Calculated minimum optical phonon frequency, elastic constant C13, Debye temperature and longitudinal speed of sound across crystals of space group P4/mmm

For 8 crystals of space group P4/mmm, we calculate the minimum optical phonon frequency, elastic constant C13, Debye temperature and longitudinal speed of sound with PBEsol, running the calculations in VASP, and collect the results in the table below.

```
crystal,min. optical phonon at Γ (cm⁻¹),C13 (GPa),elastic Debye temperature (K),longitudinal speed of sound (km/s)
RbHf2GaO6,75.0,46,466.31,6.13
Ti2NiRh,77.7,169,355.78,5.77
MnCd2,52.1,48,239.39,3.71
NiCu2Ag,132.1,149,339.96,4.90
Al3Ni2Rh,129.9,153,525.01,6.69
WMoO6,-377.4,47,647.69,8.41
TaWGe4,119.5,92,453.26,5.55
Cs2IBr,21.6,3,128.59,2.34
```

Where the minimum optical phonon frequency is higher, the elastic constant C13 tends to be higher too. Compare NiCu2Ag with Ti2NiRh. The minimum optical phonon frequency is higher for NiCu2Ag, 132.1 cm⁻¹ against 77.7 cm⁻¹, and still the elastic constant C13 of NiCu2Ag is lower: 149 GPa against 169 GPa. Ti2NiRh has the highest elastic constant C13 in the table, 169 GPa, while Cs2IBr has the lowest, 3 GPa. Split the table in two: 3 crystals contain nickel and average an elastic constant C13 of 157 GPa, and the remaining ones average 47 GPa. A minus sign in front of a phonon frequency marks it as imaginary. Whenever such a value appears, the structure is not stable in the form given here.